The values in the following table are density of states near the Fermi level, distance to the site's neighbours and change in volume per atom for 10 point defects in crystals that contain nickel, all computed with PBEsol in Quantum ESPRESSO.

| crystal | crystal structure | defect | DOS within 0.4 eV of the Fermi level (states/eV per atom) | mean distance to neighbours (Å) | change in volume (%) |
|---|---|---|---|---|---|
| MnFeNi | P3m1 | 25% Cr | 1.30 | 2.4358 | 1.01 |
| ZrNi2 | cubic Laves | 25% Ti | 1.09 | 2.8350 | -2.59 |
| FeNi2 | I4/mmm | 20% Co | 0.97 | 2.4519 | -0.44 |
| TiZnNiCu | P4mm | 25% Fe | 0.73 | 2.6970 | -0.53 |
| ZrZnNi4 | F-43m | Hf-doped, cell of 24 atoms | 0.69 | 2.7891 | -0.35 |
| NiS | NiAs type | 16.7% Cu | 0.67 | 2.4397 | 1.85 |
| Zn4Ni3Cu | I4/mmm | 8.33% Ag, +1.6% biaxial strain in the (001) plane | 0.40 | 2.6344 | 1.91 |
| Al5Ni3 | P4/mmm | 16.7% Au | 0.38 | 2.7905 | 4.63 |
| NiSi2 | fluorite | 25% Cu | 0.33 | 2.3901 | 3.23 |
| CoNiSi4 | P4/mmm | 25% As, −1% biaxial strain in the (001) plane | 0.31 | 2.3717 | 4.74 |

Broadly, a larger change in volume per atom comes with a lower density of states near the Fermi level in this table, although the pattern is not strict. The tendency does not hold for MnFeNi with 25% Cr and TiZnNiCu with 25% Fe. Although MnFeNi with 25% Cr has the larger change in volume per atom, 1.01 % compared with -0.53 %, its density of states near the Fermi level of 1.30 states/eV per atom is higher than the 0.73 states/eV per atom of TiZnNiCu with 25% Fe. The highest density of states near the Fermi level in the table belongs to MnFeNi with 25% Cr (1.30 states/eV per atom), the lowest to CoNiSi4 with 25% As (0.31 states/eV per atom).